Crystals of three elements, calculated net spin moments per atom

We ran WC calculations in SIESTA 5.4.2 for 8 crystals of three elements and report their net spin moments per atom in the following table. The relaxation of the structures was carried out with PBEsol, before the calculations reported here. The column with the mean atomic mass needs no calculation, since the formula fixes it.

```
crystal   structure  mean atomic mass (u)  net moment per atom (μB)
FePdPt2      P4/mmm                 138.1                     1.098
FeWN2      P6_3/mmc                  66.9                     0.000
Ta5V5N12       P321                  60.3                     0.090
MnCoNi2        Pmmm                  57.8                     0.000
Mn2AsP       P2_1/c                  53.9                     0.691
FeMo4S8       F-43m                  53.5                     0.254
Mn2CoO4      spinel                  33.3                     1.000
Mn2P2O7        C2/m                  25.8                     0.909
```

For these crystals, knowing the mean atomic mass tells you little about the net spin moment per atom.